# Crystals that contain cadmium: effective hole mass and band gap

The following 15 crystals that contain cadmium were calculated with LAK in VASP, and the table gives their effective hole mass and band gap. The calculations were performed on structures previously relaxed with r2SCAN.

```
crystal      structure  hole mass (mₑ)  band gap (eV)
ZnCdHg2Te4        Pmm2            0.10           0.44
Cd4HgTe5           I-4            0.18           0.94
Cd6Te4SeS           Cm            0.25           0.96
MgCd2Te3          Imm2            0.31           1.93
Cd4TeSe3            Cm            0.32           1.10
Cd7HgSe8          P3m1            0.32           0.89
Zn2CdSe3        Cmc2_1            0.37           1.99
Cd12TeSe2S9       P31m            0.43           1.21
Cd2PbTe2Se          Cm            0.55           1.58
MgCd2S3           Imm2            0.58           2.59
ScAlCdTe4          I-4            1.12           1.61
Cd4CCl4         I4/mmm            1.61           1.16
NaCdBO3           C2/c            1.63           2.82
HfCd2SnO6         C2/m            2.05           2.66
CdGe2SnO7           C2            2.39           2.82
```

The effective hole mass ranges from 0.10 mₑ for ZnCdHg2Te4 to 2.39 mₑ for CdGe2SnO7. There is a tendency for the band gap to be larger in crystals whose effective hole mass is larger, with some exceptions. Cd4CCl4 and Zn2CdSe3 do not follow this tendency. Cd4CCl4 has the larger effective hole mass (1.61 mₑ against 0.37 mₑ), but its band gap (1.16 eV) is smaller than that of Zn2CdSe3 (1.99 eV). The mean effective hole mass is 2.02 mₑ over the 3 crystals that contain oxygen and 0.51 mₑ over all other entries. Cd4CCl4 and NaCdBO3 have nearly the same effective hole mass (1.61 mₑ and 1.63 mₑ) but clearly different band gaps (1.16 eV and 2.82 eV).